For 6 point defects in crystals that contain arsenic we now have maximum shift of a host atom, defect formation energy and density of states near the Fermi level, calculated at the PBE+D3(BJ) level in VASP 6.6.1. They are all in the table.

```
crystal	crystal structure	defect	max. shift of a host atom (Å)	defect formation energy (eV)	DOS within 0.4 eV of the Fermi level (states/eV per atom)
PdAs2	I4/mmm	As vacancy, cell of 26 atoms	0.157	0.0	0.374
Sb2AsS2	C2/m	S-on-As antisite, cell of 30 atoms	0.115	-0.1	0.122
MoAs2	I4/mmm	B interstitial, cell of 28 atoms	0.225	3.8	0.635
NbAs2	I4/mmm	As-on-Nb antisite, cell of 27 atoms	0.195	4.3	0.441
As	Cmce	As vacancy, cell of 23 atoms	0.698	1.5	0.221
PtAs2	P-3m1	As-on-Pt antisite, cell of 27 atoms	0.119	0.3	0.447
```

Maximum shift of a host atom and defect formation energy tend to go up together here: where the maximum shift of a host atom is larger, the defect formation energy is mostly higher as well. Not every pair follows it. For the As vacancy in As the maximum shift of a host atom is 0.698 Å and for the As-on-Nb antisite in NbAs2 it is 0.195 Å, but the defect formation energy of the As vacancy in As (1.5 eV) is lower than that of the As-on-Nb antisite in NbAs2 (4.3 eV). The As-on-Nb antisite in NbAs2 comes out with the highest defect formation energy, 4.3 eV. The lowest defect formation energy belongs to the S-on-As antisite in Sb2AsS2, at −0.1 eV.

The defects are neutral, and their energies are for atoms exchanged with the pure elements.